For 18 crystals of space group P-4m2, we calculated minimum direct gaps with HSE06 in VASP. The results are in the table. All crystal structures had been relaxed with r2SCAN before these calculations. The mean atomic mass is not a calculated result. It follows from the formula.

```
crystal      minimum direct gap (eV)  mean atomic mass (u)
ScTaO4                         4.397                    48
Be2SeS                         3.666                    32
MgCdS2                         3.178                    50
Mg4Te3Se                       3.026                    70
MgCdSe2                        2.476                    74
MgCdTe2                        2.306                    98
RbTiCuN2                       2.253                    45
Al3CuAs2Se2                    2.070                    57
B2AsP                          2.030                    32
Cd2SeS                         1.750                    84
AlGa2InAs4                     1.266                    73
ZnGeP2                         1.158                    50
MgGeP2                         1.096                    40
Ga3BP2N2                       1.089                    39
AlInSbP                        0.903                    74
AlGaIn2Sb4                     0.768                   102
B2AsN                          0.766                    28
SiGeSn2                        0.579                    85
```

Sorted by minimum direct gap, the crystals show no clear pattern in mean atomic mass.